We calculate the formation energy and lattice parameter c of 11 crystals of space group I-42m that contain sulfur. We use HSE06 and run the calculations in VASP. The table below shows the results.

```
crystal    formation energy (eV/atom)    c (Å)
AlGaAg2S4                     -0.7254  12.2678
GaInAg2S4                     -0.5692  12.1964
GaAg2BiS4                     -0.3749  11.6907
GaCd2CuS4                     -0.7099  11.2722
GaCd2AuS4                     -0.5933  11.2067
GaCd2AgS4                     -0.6860  11.0974
Zn2InCuS4                     -0.7817  11.0234
Mg2GaAuS4                     -1.0057  10.8400
Zn2GaAgS4                     -0.7770  10.6813
Zn2GaCuS4                     -0.8310  10.6798
Al4CSN2                       -0.9663   9.1654
```

The table shows a trend. The formation energy is usually higher in crystals whose lattice parameter c is larger. An exception is AlGaAg2S4 against GaCd2AuS4. Its lattice parameter c is larger (12.2678 Å against 11.2067 Å), yet its formation energy is lower (-0.7254 eV/atom against -0.5933 eV/atom). Replace one element by the next one down its group: GaCd2CuS4 11.2722 Å, GaCd2AgS4 11.0974 Å, GaCd2AuS4 11.2067 Å. The lattice parameter c follows no single direction.